Crystals of two elements: degree of spin polarisation near the Fermi level, maximum atomic spin moment and Fermi velocity

For each of 11 crystals of two elements, the table gives the degree of spin polarisation near the Fermi level, maximum atomic spin moment and Fermi velocity as calculated with LDA in PySCF 2.15.1. Structures come from an earlier relaxation with PBE.

| crystal | structure | degree of spin polarisation (%) | max. spin moment of an atom (μB) | mean Fermi velocity (×10⁵ m/s) |
|---|---|---|---|---|
| TbTe | WC type | 94.31 | 7.0 | 0.515 |
| DyBi | CsCl type | 79.83 | 5.0 | 0.688 |
| DyBi | rock salt | 95.18 | 5.0 | 0.626 |
| ErSb | rock salt | 96.54 | 2.6 | 0.375 |
| PrN | rock salt | 99.23 | 2.3 | 0.426 |
| FeSi | P6_3/mmc | 54.35 | 1.7 | 2.698 |
| TmSb | rock salt | 89.31 | 1.5 | 0.815 |
| CoRu | P-3m1 | 13.88 | 1.5 | 3.684 |
| FeSi | zinc blende | 70.96 | 1.4 | 1.977 |
| CoRu | CsCl type | 49.49 | 1.4 | 3.016 |
| FeSi | NiAs type | 18.89 | 1.0 | 3.709 |

As a tendency, a higher degree of spin polarisation near the Fermi level goes with a lower Fermi velocity. Compare DyBi (rock salt) with TbTe: the degree of spin polarisation near the Fermi level is 95.18 % against 94.31 %, so higher for DyBi (rock salt), while the Fermi velocity of DyBi (rock salt) is higher, 0.626 ×10⁵ m/s against 0.515 ×10⁵ m/s. Averaged over the 3 crystals that contain silicon, the degree of spin polarisation near the Fermi level is 48.07 %. The remaining crystals average 77.22 %.